Calculated effective hole mass and minimum direct gap for crystals that contain germanium

This file covers 6 crystals that contain germanium. Their effective hole mass and minimum direct gap are results of calculations with vdW-DF-cx in VASP, not measured values. All calculations start from structures previously relaxed with PBE. Mean atomic masses are derived from the formulas and do not depend on the calculations.

| crystal | hole mass (mₑ) | minimum direct gap (eV) | mean atomic mass (u) |
|---|---|---|---|
| Mg2GeSnO6 (R3) | 2.0 | 3.1 | 33.6 |
| Mg2SiGeO6 (R3) | 2.2 | 4.6 | 24.5 |
| Mg2TiGeO6 (R3) | 1.6 | 3.2 | 26.5 |
| Si9Ge (I-4m2) | 0.2 | 0.5 | 32.5 |
| Si2Ge (Cm) | 0.2 | 0.4 | 42.9 |
| MgGeO2 (C2/m) | 1.5 | 2.7 | 32.2 |

The minimum direct gap ranges from 0.4 eV for Si2Ge to 4.6 eV for Mg2SiGeO6. In general, a larger effective hole mass is accompanied by a larger minimum direct gap, with some exceptions. Mg2GeSnO6 and Mg2TiGeO6 run against the tendency: with an effective hole mass of 2.0 mₑ against 1.6 mₑ, Mg2GeSnO6 has the larger effective hole mass, whereas its minimum direct gap, 3.1 eV against 3.2 eV, is smaller.